# On the band gap, ionisation energy and energy above the bulk of sheets that contain lithium

The table below collects the band gap, ionisation energy and energy above the bulk of 8 sheets that contain lithium, all of them calculated with PBE+D3(BJ) in GPAW 26.7.0.

```
crystal,form,band gap (eV),ionisation energy (eV),energy above the bulk (J/m²)
LiGaCl4,2 layers,3.20,7.74,0.2
LiBiCl4,single layer,2.89,7.44,0.2
Li3AlGa2S6,2 layers,2.32,6.81,0.4
NaLiNb2Br12,single layer,1.48,6.69,0.3
Li2ReCl6,single layer,1.24,6.53,0.2
LiAuI4,single layer,0.83,6.06,0.3
LiCuBr2,4 layers,1.94,5.46,0.3
LiHf2CuSe5,2 layers,0.34,4.58,0.6
```

The band gap broadly follows the ionisation energy, so that crystals whose ionisation energy is higher tend to have a band gap that is larger too. Compare Li2ReCl6 and LiCuBr2. Although the ionisation energy of Li2ReCl6 is higher (6.53 eV against 5.46 eV), its band gap (1.24 eV) is smaller than the 1.94 eV of LiCuBr2. The ionisation energies range from 4.58 eV for LiHf2CuSe5 up to 7.74 eV for LiGaCl4.